The table below lists 8 crystals of space group C2/m. For each crystal it gives the Young's modulus, refractive index, static permittivity and density. All values were calculated with PBE in VASP.

```
crystal,Young's modulus (GPa),long-wavelength refractive index,static relative permittivity,density (g/cm³)
Sc3Al2GaN6,320.1,2.9,39,4.6
Mg4SiSnO8,192.6,1.8,10,4.0
AlAuC2N4,109.7,2.2,8,5.1
Na2LiRh3O6,154.8,2.6,25,5.9
Mg4SiGeO8,206.3,1.8,11,3.8
Al2O3,258.8,1.8,9,3.5
Sc3AlIn2N6,275.5,2.9,62,5.7
Sc3AlGa2N6,278.6,2.9,45,5.1
```

Let us start with the Young's modulus. Sc3Al2GaN6 has the highest Young's modulus in the table, at 320.1 GPa. AlAuC2N4 has the lowest, at 109.7 GPa. Now compare the static permittivity with the Young's modulus. Crystals with a higher static permittivity mostly have a higher Young's modulus as well. This is a tendency, not a strict rule. Be careful with this trend. For Na2LiRh3O6, the static permittivity is 25 and the Young's modulus is 154.8 GPa. For Al2O3, the static permittivity is 9 and the Young's modulus is 258.8 GPa. Here the higher static permittivity comes with a Young's modulus that is lower. Now split the table into two groups. 3 crystals contain scandium. Their mean Young's modulus is 291.4 GPa. The remaining crystals have a mean Young's modulus of 184.4 GPa. A volume calculated with PBE is usually a bit larger than the measured one. The density is then a bit too low.